### Computed minimum optical phonon frequency, lattice parameter a and band gap for a set of crystals of space group I-4m2 that contain phosphorus

The following table gives 10 crystals of space group I-4m2 that contain phosphorus together with their minimum optical phonon frequency, lattice parameter a and band gap, as obtained from r2SCAN calculations run in the unnamed code.

```
crystal     min. optical phonon at Γ (cm⁻¹)   a (Å)  band gap (eV)
In5Bi2P3                               24.4  4.4001           0.00
In5As2P3                               47.1  4.2338           0.62
Ga3As2P                                79.6  3.9577           1.38
Ga2InP3                                77.3  3.9523           1.62
Al2In3P5                               58.9  4.0499           1.66
Al5As2P3                               88.8  3.9316           1.78
AlGa2In2P5                             61.1  3.9779           1.80
Al3As2P                               100.9  3.9689           1.81
AlGa4P5                                81.3  3.8603           1.85
Al3Ga2P5                               83.9  3.8698           1.91
```

At one end of the range is Al3As2P, whose minimum optical phonon frequency is highest in the table at 100.9 cm⁻¹, and at the other end is In5Bi2P3, whose minimum optical phonon frequency is lowest, at 24.4 cm⁻¹. The lattice parameter a runs against the minimum optical phonon frequency here. In most pairs of crystals, the one with the higher minimum optical phonon frequency has the smaller lattice parameter a. One exception is worth pointing out: Al3As2P has a higher minimum optical phonon frequency than AlGa4P5 (100.9 cm⁻¹ against 81.3 cm⁻¹), but its lattice parameter a is larger, 3.9689 Å compared with 3.8603 Å. The mean minimum optical phonon frequency is 53.8 cm⁻¹ for the 5 crystals that contain indium and 86.9 cm⁻¹ for all other crystals in the table.